## Calculated minimum direct gaps of crystals that contain potassium

The table lists the minimum direct gaps of 15 crystals that contain potassium, calculated with HSE06@PBE in GPAW 26.7.0. Structural relaxation had been carried out separately, with r2SCAN. The mean atomic mass is not a result of the calculations but follows from the formula.

```
crystal,structure,minimum direct gap (eV),mean atomic mass (u)
KNO3,R3m,5.165,20.22
KNaBeF4,P6_3,8.540,21.01
K2CO3,P2_1/c,5.837,23.03
KClO3,P2_1/m,7.241,24.51
KLiNb2O6,R3m,3.943,32.78
KZr2AlO6,Amm2,5.130,34.45
K3P,Fm-3m,1.672,37.07
K4BeAsP,R3m,1.680,38.76
K3NaTe2O6,P-3,5.084,40.96
KAuC2N2,R-3,3.338,48.02
KLaSn2O6,I-42m,3.353,51.14
K2PtCl6,Fm-3m,3.119,54.00
K2GeBr6,P2_1/c,2.007,70.03
K2Hg3Ge2S8,C2,3.106,72.11
K2SnBr6,Fm-3m,2.225,75.15
```

Where the minimum direct gap is larger, the mean atomic mass is mostly lower. A counterexample is K2PtCl6, whose minimum direct gap of 3.119 eV is larger than the 1.672 eV of K3P, while its mean atomic mass, 54.00 u, is higher than the 37.07 u found for K3P. A further exception is KLaSn2O6. Its minimum direct gap of 3.353 eV is larger than that of K4BeAsP (1.680 eV), yet its mean atomic mass of 51.14 u is higher than the 38.76 u of K4BeAsP. The minimum direct gap ranges from 1.672 eV for K3P to 8.540 eV for KNaBeF4. Some of these crystals exist only on paper, and calculations of this kind cannot show whether all of them can be made.